Calculations with PBEsol in the unnamed code have given us the outward shift of the neighbours, defect formation energy and maximum shift of a host atom of 7 phosphorus vacancies in crystals that contain phosphorus, which are set out in the table below.

```
crystal         crystal structure                                                                             defect  mean outward shift of neighbours (Å)  defect formation energy (eV)  max. shift of a host atom (Å)
Ca3Zn2Cu2P4                 P-3m1                                          P vacancy (3-fold site), cell of 32 atoms                                  0.02                         4.176                           0.04
Nb3P2C                        R32                                                        P vacancy, cell of 23 atoms                                 −0.02                         3.224                           0.05
KCd4P3                       R-3m  P vacancy (4-fold site), −3% biaxial strain in the (0001) plane, cell of 31 atoms                                 −0.11                         1.344                           0.24
Al2Ga4AsP5                   Pmm2                                          P vacancy (site 1 of 5), cell of 47 atoms                                 −0.21                         3.483                           0.26
In4SbPN2                       Cm                                                        P vacancy, cell of 31 atoms                                 −0.28                        −0.343                           0.59
AlGa10InAs2P10                 P1                                         P vacancy (site 6 of 10), cell of 23 atoms                                 −0.19                         1.915                           0.59
Al5Ga2InAs2P6                  P1                                          P vacancy (site 3 of 6), cell of 31 atoms                                 −0.01                         3.770                           0.99
```

Among these crystals, the P vacancy in Ca3Zn2Cu2P4 has the largest outward shift of the neighbours, at 0.02 Å, while the P vacancy in In4SbPN2 has the smallest, at −0.28 Å. In most cases, the crystals whose outward shift of the neighbours is larger are also those whose defect formation energy is higher. Against this trend, the P vacancy in KCd4P3 combines a larger outward shift of the neighbours than the P vacancy in Al2Ga4AsP5 (−0.11 Å versus −0.21 Å) with a defect formation energy that is lower (1.344 eV versus 3.483 eV). All defects considered here are neutral, with energies given for atoms exchanged with the pure elements.